### Table of effective electron masses for crystals that contain magnesium

Using VASP 6.6.1 and mBJ, we obtained the effective electron masses of 9 crystals that contain magnesium, listed in the table that follows. All structures were taken from an earlier relaxation with r2SCAN. The mean atomic mass needs no calculation beyond the formula of each crystal.

| crystal | electron mass (mₑ) | mean atomic mass (u) |
|---|---|---|
| Mg2TiSiO6 (R-3) | 3.71 | 22.1 |
| MgSiAs2O8 (Amm2) | 0.51 | 27.5 |
| MgGeO3 (R-3c) | 0.44 | 29.0 |
| MgZn3O4 (Pm) | 0.37 | 35.6 |
| Mg2HfGeO6 (R3) | 0.61 | 39.6 |
| MgZn6CdO8 (Cm) | 0.34 | 41.1 |
| MgZrS3 (Cm) | 0.78 | 42.3 |
| MgZn3Cd4O8 (P1) | 0.31 | 49.9 |
| Mg2Hg2SeS3 (P3m1) | 0.22 | 78.1 |

On the whole, the effective electron mass falls as the mean atomic mass rises. Compare MgZrS3 and MgGeO3. MgZrS3 has the higher mean atomic mass, 42.3 u against 29.0 u, yet the effective electron mass of MgZrS3, at 0.78 mₑ, is larger than the 0.44 mₑ of MgGeO3.